Calculated volume per atom and density of crystals of four elements

Here we look at 8 crystals of four elements. Their volume per atom and density, given in the table, come from calculations with rev-vdW-DF2 carried out in VASP. The mean atomic mass is fixed by the formula, so it is not among the calculated results.

```
crystal	structure	volume per atom (Å³)	mean atomic mass (u)	density (g/cm³)
Ta3Ge2Pb3C4	P3m1	19.7	113.15	9.5
Cd2SnTe2Se	P3m1	27.7	112.95	6.8
TiMnIr2Br12	C2	27.1	90.38	5.5
Mn2SeI2O	Pmm2	24.6	76.44	5.1
CrGaS2I2	Pmm2	26.2	73.27	4.6
ReMo3Se3S5	Pm	18.8	72.61	6.4
CuGeSeS	Pm	19.3	61.80	5.3
CaZnSn2S4	P4mm	23.0	58.89	4.3
```

- If we order the crystals by mean atomic mass, the density mostly increases along the list, so a higher mean atomic mass tends to come with a higher density.
- Mn2SeI2O and ReMo3Se3S5 go against this tendency. Mn2SeI2O has the higher mean atomic mass (76.44 u against 72.61 u), yet its density is lower: 5.1 g/cm³ against 6.4 g/cm³.
- The heavier atoms of Mn2SeI2O would by themselves raise its density, yet Mn2SeI2O is still less dense than ReMo3Se3S5. What makes the difference is that each of its atoms takes up more room, 24.6 Å³ against 18.8 Å³, and since density is mean atomic mass divided by volume per atom, this is enough to reverse the order.
- The crystals Ta3Ge2Pb3C4 and Cd2SnTe2Se have nearly the same mean atomic mass, 113.15 u and 112.95 u, yet their density differs clearly: 9.5 g/cm³ against 6.8 g/cm³.
- The density ranges from 4.3 g/cm³ for CaZnSn2S4 up to 9.5 g/cm³ for Ta3Ge2Pb3C4.